We calculated outward shift of the neighbours and maximum shift of a host atom for 15 point defects in crystals that contain molybdenum. All values come from PET-OMat-S calculations carried out in UPET 0.3.1.

\begin{tabular}{lrrrr}
\hline
crystal & crystal structure & defect & mean outward shift of neighbours (Å) & max. shift of a host atom (Å) \\
\hline
CaMo2PbO8 & I-4 & Ca-on-Mo antisite (site 2 of 2), cell of 24 atoms & 0.47 & 0.652 \\
Mo4Te6SeS & – & Te vacancy (site 3 of 6), sheet, cell of 23 atoms & 0.07 & 0.135 \\
MoN & P6\_3/mmc & Mo vacancy (site 1 of 2), cell of 31 atoms & 0.01 & 0.183 \\
Mn2MoSi & Heusler & Mn-on-Si antisite, cell of 32 atoms & 0.01 & 0.014 \\
GaMo3 & Pm-3n & Mo-on-Ga antisite, cell of 32 atoms & 0.01 & 0.022 \\
PtMo3 & Pm-3n & Pt-on-Mo antisite, cell of 32 atoms & 0.01 & 0.066 \\
NbWMoSi6 & Fmm2 & Si vacancy (next to 1 Mo, 1 Nb, 5 Si and 3 W), cell of 26 atoms & 0.00 & 0.086 \\
CrMo3C2N2 & P-6m2 & N-on-C antisite, cell of 32 atoms & 0.00 & 0.045 \\
TaMoN2 & P-3m1 & Ta-on-Mo antisite, cell of 36 atoms & 0.00 & 0.019 \\
W2MoSi6 & C222 & Mo-on-W antisite, cell of 36 atoms & -0.01 & 0.008 \\
WMoO6 & P4/n & Mo-on-W antisite, cell of 32 atoms & -0.02 & 0.039 \\
W3Mo2 & I4/mmm & W vacancy (next to 4 Mo and 4 W), cell of 24 atoms & -0.03 & 0.031 \\
MoSe2 & – & Mo vacancy, sheet, cell of 35 atoms & -0.04 & 0.047 \\
Fe2MoB4 & Immm & B vacancy (5-fold site), cell of 34 atoms & -0.04 & 0.084 \\
Ti2NbAl12Mo & Pmmm & Al vacancy (site 3 of 6), cell of 31 atoms & -0.05 & 0.131 \\
\hline
\end{tabular}

The outward shift of the neighbours ranges from −0.05 Å for the Al vacancy in Ti2NbAl12Mo to 0.47 Å for the Ca-on-Mo antisite in CaMo2PbO8. No clear connection between maximum shift of a host atom and outward shift of the neighbours can be seen among these crystals.